# Density and mean nearest-neighbour distance of crystals of two elements

The table below lists the density and mean nearest-neighbour distance of 12 crystals of two elements, calculated with MEAM in LAMMPS. The mean atomic mass was obtained from the formula and not from the calculations.

```
crystal             mean atomic mass (u)  density (g/cm³)  mean nearest-neighbour distance (Å)
CuPt (WC type)                    129.31             15.5                               2.6623
NiPt (P4/mmm)                     126.89             16.2                               2.6216
CoPd (CsCl type)                   82.68             10.4                               2.5816
FeNi3 (Cu3Au type)                 57.98              8.6                               2.5129
FeNi (Fmmm)                        57.27              8.3                               2.5010
MnCo3 (C2/m)                       57.93              8.6                               2.4993
FeCo3 (Cmmm)                       58.16              8.6                               2.4898
MnFe7 (P2/m)                       55.73              7.8                               2.4760
TiCo2 (P6_3/mmc)                   55.24              7.6                               2.4595
Ni2Pd (P6_3/mmc)                   74.60              9.7                               2.4529
FeCo (Imma)                        57.39              8.2                               2.4386
Si7C (P3m1)                        26.08              2.5                               2.2060
```

In general, a higher mean atomic mass is accompanied by a higher density. Not all crystals follow this pattern. The mean atomic mass is higher for CuPt (129.31 u) than for NiPt (126.89 u), whereas the density of CuPt (15.5 g/cm³) is lower than that of NiPt (16.2 g/cm³). Density equals the mean atomic mass divided by the volume per atom. For CuPt, the heavier atoms are outweighed by a volume per atom of 13.856 Å³, compared with 12.994 Å³ for NiPt, and CuPt is therefore the less dense crystal. The density ranges from 2.5 g/cm³ for Si7C to 16.2 g/cm³ for NiPt.